Calculated change in volume per atom and maximum gap near the Fermi level of point defects in crystals that contain gallium

This section collects change in volume per atom and maximum gap near the Fermi level for 7 point defects in crystals that contain gallium. The values are results of r2SCAN+D4 calculations carried out with the unnamed code.

| crystal | crystal structure | defect | change in volume (%) | max. gap near the Fermi level (eV) |
|---|---|---|---|---|
| AlGa2SbAs2 | P3m1 | 5.56% Zn | −0.320 | 0.22 |
| GaSe | P-6m2 | Ag-doped, cell of 32 atoms | −0.527 | 0.78 |
| Ga2Te5 | I4/m | 25% Zn | −2.807 | 1.09 |
| AlGaIn2P4 | Pm | 12.5% Si | 1.244 | 1.22 |
| AgGaS2 | I-42d | 25% In | 3.463 | 1.38 |
| InGaZnO4 | R3m | Se-doped, cell of 28 atoms | 0.678 | 1.97 |
| Ca2Ga2O5 | Ima2 | Se-doped, cell of 36 atoms | 9.020 | 2.57 |

There is a general tendency for the change in volume per atom to be larger in crystals whose maximum gap near the Fermi level is larger. Against this trend, Ga2Te5 with 25% Zn has a larger maximum gap near the Fermi level than AlGa2SbAs2 with 5.56% Zn (1.09 eV versus 0.22 eV), and still the change in volume per atom of Ga2Te5 with 25% Zn is smaller: −2.807 % against −0.320 %. The change in volume per atom ranges from −2.807 % for Ga2Te5 with 25% Zn to 9.020 % for Se-doped Ca2Ga2O5.